The table lists 11 crystals of two elements with their density, minimum direct gap and mean nearest-neighbour distance. All values were calculated with PBE+D3(BJ) in GPAW.

```json
[
  {"crystal": "RuSe2 (Pa-3)", "density (g/cm³)": 8.23, "minimum direct gap (eV)": 0.60, "mean nearest-neighbour distance (Å)": 2.47},
  {"crystal": "ZrSe2 (Pca2_1)", "density (g/cm³)": 6.14, "minimum direct gap (eV)": 0.77, "mean nearest-neighbour distance (Å)": 2.64},
  {"crystal": "RuS2 (Pa-3)", "density (g/cm³)": 6.26, "minimum direct gap (eV)": 0.81, "mean nearest-neighbour distance (Å)": 2.25},
  {"crystal": "FeSe2 (Pnnm)", "density (g/cm³)": 7.31, "minimum direct gap (eV)": 0.92, "mean nearest-neighbour distance (Å)": 2.34},
  {"crystal": "ZnTe (wurtzite)", "density (g/cm³)": 5.73, "minimum direct gap (eV)": 1.36, "mean nearest-neighbour distance (Å)": 2.63},
  {"crystal": "GaN (wurtzite)", "density (g/cm³)": 5.82, "minimum direct gap (eV)": 1.72, "mean nearest-neighbour distance (Å)": 1.98},
  {"crystal": "BrF3 (Cmc2_1)", "density (g/cm³)": 3.29, "minimum direct gap (eV)": 2.24, "mean nearest-neighbour distance (Å)": 1.89},
  {"crystal": "MgTe (rock salt)", "density (g/cm³)": 4.99, "minimum direct gap (eV)": 2.39, "mean nearest-neighbour distance (Å)": 2.93},
  {"crystal": "CaTe (rock salt)", "density (g/cm³)": 4.47, "minimum direct gap (eV)": 2.58, "mean nearest-neighbour distance (Å)": 3.15},
  {"crystal": "CaSe (rock salt)", "density (g/cm³)": 3.89, "minimum direct gap (eV)": 2.96, "mean nearest-neighbour distance (Å)": 2.94},
  {"crystal": "GeO2 (P4_12_12)", "density (g/cm³)": 3.95, "minimum direct gap (eV)": 3.13, "mean nearest-neighbour distance (Å)": 1.78}
]
```

No clear link between the minimum direct gap and the mean nearest-neighbour distance appears in these data.